**Calculated band gap, minimum optical phonon frequency and bulk modulus of crystals of four elements**

For 11 crystals of four elements we list here the band gap, minimum optical phonon frequency and bulk modulus, which were obtained from calculations with PBE, carried out in VASP. Of the quantities in the table, only the mean atomic mass is not a calculated result, being given by the formula of each crystal.

```
crystal             band gap (eV)  min. optical phonon at Γ (cm⁻¹)  bulk modulus (GPa)  mean atomic mass (u)
GaInBiAs (Pmm2)             0.000                             30.9                  41                   117
Al2InBi2As (Cm)             0.000                             30.1                  42                   110
ZrHfNi2Sn2 (R3m)            0.420                            109.5                 124                   104
AlInSbAs (R3m)              0.000                             46.0                  48                    85
CaCdSeS (Pmm2)              1.702                             50.8                  41                    66
Al4GaSbAs4 (R3m)            0.167                             42.2                  61                    60
GaCo4AuS8 (F-43m)           0.504                             73.8                 109                    54
La2AlRuO6 (P4/mmm)          0.000                           -188.1                 193                    50
AlGaIn2O4 (P-3m1)           0.000                             42.5                 136                    49
Al2InP2N (P3m1)             0.000                             62.5                  85                    41
LaNbSi2O8 (I-4m2)           2.296                             95.8                 168                    35
```

Grouping the crystals shows a mean bulk modulus of 166 GPa for the 3 that contain oxygen, set against 69 GPa for all the others. A tendency can be seen between the two properties, in that a higher bulk modulus usually comes with a lower mean atomic mass. A departure from this tendency is seen for ZrHfNi2Sn2 and Al4GaSbAs4. Of the two, ZrHfNi2Sn2 has the higher bulk modulus, 124 GPa compared with 61 GPa, whereas its mean atomic mass, 104 u, is higher than the 60 u of Al4GaSbAs4. In the table of phonon frequencies that follows, a negative entry stands for an imaginary frequency, and its presence indicates that the structure is not stable in the form considered here. The calculations leave open whether all of the crystals considered can be made, and a number of them exist only on paper.